# Table of minimum optical phonon frequency, density and maximum zone-centre phonon frequency without LO shift for crystals of three elements

Calculated values of the minimum optical phonon frequency, density and maximum zone-centre phonon frequency without LO shift follow for 15 crystals of three elements. The method is PET-OMAD-S, and the program is UPET. The mean atomic mass requires no calculation beyond the formula.

```
crystal      structure  min. optical phonon at Γ (cm⁻¹)  density (g/cm³)  mean atomic mass (u)  max. phonon at Γ, no LO shift (cm⁻¹)
Sc2SeS2          I-4m2                               29            3.287                 46.60                                379.06
BaHCl         P6_3/mmc                               64            4.268                 57.93                                906.64
Zn3SeS2           P3m1                               52            4.639                 56.54                                328.69
AlIn4Sb5            Cm                               38            5.447                109.51                                294.79
TiNiSi            Pnma                              150            5.820                 44.88                                426.32
TiPdSi2         Pmc2_1                               92            6.040                 52.61                                433.60
GeSn2C             R3m                               61            6.186                 80.52                                519.43
InAuS2           I-42d                              -42            6.584                 93.98                                296.03
In5BN6              Cm                             -453            6.726                 55.75                                995.23
HfHg2Se4           I-4                               29            7.588                127.94                                228.41
VMoC             I-4m2                              143            7.589                 52.97                                781.26
Pb2TeS          P4/mmm                              -75            7.952                143.51                                 96.51
TaAgP2            R-3m                               35            8.883                 87.69                                329.41
InMo6As           Pm-3                              121           10.274                 95.68                                260.40
RuWSi     half-Heusler                              208           10.866                104.33                                304.69
```

- A higher maximum zone-centre phonon frequency without LO shift generally goes with a lower mean atomic mass.
- BaHCl and Sc2SeS2 run against this tendency. BaHCl has the higher maximum zone-centre phonon frequency without LO shift, 906.64 cm⁻¹ against 379.06 cm⁻¹, but its mean atomic mass, 57.93 u, is higher than the 46.60 u of Sc2SeS2.
- Another counterexample: the maximum zone-centre phonon frequency without LO shift is higher for In5BN6 (995.23 cm⁻¹) than for TiNiSi (426.32 cm⁻¹), whereas the mean atomic mass is higher for In5BN6 (55.75 u) than for TiNiSi (44.88 u).
- The maximum zone-centre phonon frequency without LO shift ranges from 96.51 cm⁻¹ for Pb2TeS to 995.23 cm⁻¹ for In5BN6.

The table reports imaginary frequencies as negative values. A structure with at least one of them is not stable in the form shown.